Carbon-doped crystals, calculated maximum atomic spin moment, distance to the site's neighbours and change in volume per atom

Calculated values (PBEsol, the unnamed code) of the maximum atomic spin moment, distance to the site's neighbours and change in volume per atom are listed for 16 carbon-doped crystals.

| crystal | crystal structure | defect | max. spin moment of an atom (μB) | mean distance to neighbours (Å) | change in volume (%) |
|---|---|---|---|---|---|
| Li2MnN2 | P-3m1 | C-doped, cell of 45 atoms | 2.464 | 1.987 | 0.51 |
| Mn2Co2N | Cmmm | C-doped, cell of 25 atoms | 2.072 | 1.901 | 0.02 |
| Ta2O5 | Cmmm | C-doped, cell of 28 atoms | 0.996 | 2.083 | 0.20 |
| ZrSiO4 | I4_1/amd | C-doped, cell of 36 atoms | 0.858 | 1.782 | 1.24 |
| VO2 | P4_2/mnm | C-doped, cell of 24 atoms | 0.831 | 1.885 | 1.13 |
| ScInN2 | Cm | C-doped, cell of 36 atoms | 0.440 | 2.182 | 0.48 |
| Li4HN | I4_1/a | C-doped, cell of 60 atoms | 0.434 | 2.129 | 1.26 |
| Ge3N4 | P6_3/m | C-doped, cell of 42 atoms | 0.410 | 1.893 | 0.80 |
| LiGe2N3 | Cmc2_1 | C-doped, cell of 36 atoms | 0.401 | 1.875 | 0.91 |
| MgScGaSnN4 | Pm | C-doped, +3.6% biaxial strain in the (100) plane, cell of 32 atoms | 0.395 | 2.106 | 1.35 |
| ZnAlNO | Pca2_1 | C-doped, cell of 32 atoms | 0.392 | 1.956 | 1.05 |
| Si2Ge3SnN8 | Pm | C-doped, cell of 28 atoms | 0.384 | 1.889 | 1.27 |
| TaNbAl2N4O2 | P1 | C-doped, cell of 30 atoms | 0.349 | 2.022 | 1.14 |
| AlN | zinc blende | C-doped, cell of 54 atoms | 0.328 | 1.949 | 0.69 |
| ScAlIn3N5 | R3m | C-doped, cell of 30 atoms | 0.309 | 2.141 | 0.75 |
| InAlN2 | Cm | C-doped, cell of 36 atoms | 0.297 | 2.056 | 0.77 |

Distance to the site's neighbours: maximum 2.182 Å (C-doped ScInN2), minimum 1.782 Å (C-doped ZrSiO4). No clear link between change in volume per atom and distance to the site's neighbours is visible here. Average distance to the site's neighbours of the 3 crystals that contain scandium: 2.143 Å. Of the others: 1.954 Å.